We calculate the electron affinity and minimum direct gap of 6 films that contain lead with WC, using SIESTA 5.4.2, and collect the values in the table below. A relaxation with PBE precedes these calculations and supplies the crystal structures.

| crystal | crystal structure | film | electron affinity (eV) | minimum direct gap (eV) |
|---|---|---|---|---|
| BaPbSeS(11-20) | R3m | 4.5 Å | 1.621 | 2.49 |
| CsPbI3(010) | Pnma | 4.9 Å | 2.733 | 3.14 |
| K2SiPbTe4(010) | C2/m | 8.4 Å | 2.963 | 1.37 |
| Sn2Pb3SeS4(11-20) | R3m | 4.2 Å | 3.136 | 1.48 |
| Pb3SeS2(100) | Imm2 | 8.6 Å | 3.547 | 1.22 |
| PbSe(110) | rock salt | 13.2 Å | 3.681 | 0.94 |

The table shows a tendency for the minimum direct gap to decrease as the electron affinity increases. The tendency does not hold between CsPbI3(010) and BaPbSeS(11-20): the electron affinity is 2.733 eV for CsPbI3(010) and 1.621 eV for BaPbSeS(11-20), but the minimum direct gap is 3.14 eV for CsPbI3(010) and 2.49 eV for BaPbSeS(11-20), so CsPbI3(010) has the larger minimum direct gap.